The effective electron mass, minimum direct gap and volume per atom of crystals that contain oxygen from calculation

For 8 crystals that contain oxygen, the table gives the effective electron mass, minimum direct gap and volume per atom as calculated with PBEsol in VASP.

```
crystal	electron mass (mₑ)	minimum direct gap (eV)	volume per atom (Å³)
Li4MgCdO4 (C2/m)	0.459	1.72	10.93
LuScSi2O7 (C2/c)	2.638	4.54	12.05
CaZrHfPbO6 (F-43m)	0.369	3.15	13.82
GaIn3O6 (Pm)	0.154	1.08	12.48
LiTi2InO6 (R3)	2.586	3.38	10.75
SrMgZrHfO6 (Pmm2)	0.447	3.21	14.00
BaZrAl2O6 (Imm2)	1.436	3.26	10.91
Al8C4S3O (R3m)	0.320	0.30	14.81
```

Among these crystals, Al8C4S3O has the largest volume per atom, at 14.81 Å³, and LiTi2InO6 the smallest volume per atom, at 10.75 Å³. Crystals with a larger effective electron mass tend to have a smaller volume per atom. Compared with BaZrAl2O6, LuScSi2O7 has the larger effective electron mass (2.638 mₑ against 1.436 mₑ), yet its volume per atom is larger, at 12.05 Å³ against 10.91 Å³.